These are my GFN1-xTB results from tblite 0.8.0 for 10 crystals that contain sulfur, listing the elastic constant C12 and mean nearest-neighbour distance of each.

| crystal | C12 (GPa) | mean nearest-neighbour distance (Å) |
|---|---|---|
| NbW2MoS8 (P-6m2) | 40.39 | 2.43 |
| NbW2MoS8 (P3m1) | 39.91 | 2.43 |
| NbWMo2S8 (P3m1) | 40.48 | 2.44 |
| TaWMo2S8 (P3m1) | 44.24 | 2.44 |
| TaWMo2S8 (P-6m2) | 44.47 | 2.44 |
| NbMoS4 (R3m) | 41.36 | 2.45 |
| TaMo3S8 (P-6m2) | 46.34 | 2.46 |
| HfTi3S8 (P-4m2) | 88.44 | 2.47 |
| ZrW3Se5S3 (P3m1) | 42.64 | 2.50 |
| ZrS2 (fluorite) | 45.38 | 2.71 |

As a rough trend, the entries with a larger mean nearest-neighbour distance also have a higher elastic constant C12. One case that doesn't fit is NbMoS4 compared with TaWMo2S8 (P3m1). The mean nearest-neighbour distance of NbMoS4 is 2.45 Å and that of TaWMo2S8 (P3m1) is 2.44 Å, but the elastic constant C12 of NbMoS4 (41.36 GPa) is lower than the 44.24 GPa of TaWMo2S8 (P3m1).